Point defects in crystals that contain zinc: change in volume per atom and distance to the site's neighbours

Here is a table of 7 point defects in crystals that contain zinc with their change in volume per atom and distance to the site's neighbours, all calculated with PET-OMAD-S in UPET.

\begin{tabular}{lrrrr}
\hline
crystal & crystal structure & defect & change in volume (\%) & mean distance to neighbours (Å) \\
\hline
Li2ZnCdF6 & R3 & Pb-doped, cell of 40 atoms & 7.4 & 2.34 \\
Zn2Cd4Se3S3 & P3m1 & I-doped, cell of 36 atoms & 2.6 & 2.96 \\
ZnS & R3m & 16.7\% As & 2.1 & 2.44 \\
Zn6Ni5Au & Pmmm & Al-doped, cell of 24 atoms & 1.9 & 2.60 \\
LaZnAgAs2 & P3m1 & Au-doped, cell of 30 atoms & 0.1 & 2.63 \\
Zn3Al2Pt3 & Pm & Si-doped, cell of 32 atoms & -0.1 & 2.72 \\
Zn3CdO4 & R3m & Al-doped, cell of 32 atoms & -0.5 & 1.82 \\
\hline
\end{tabular}

In this table there is no clear relation between the change in volume per atom and the distance to the site's neighbours. At the top end of the distance to the site's neighbours column sits I-doped Zn2Cd4Se3S3 with 2.96 Å. At the bottom end sits Al-doped Zn3CdO4 with 1.82 Å.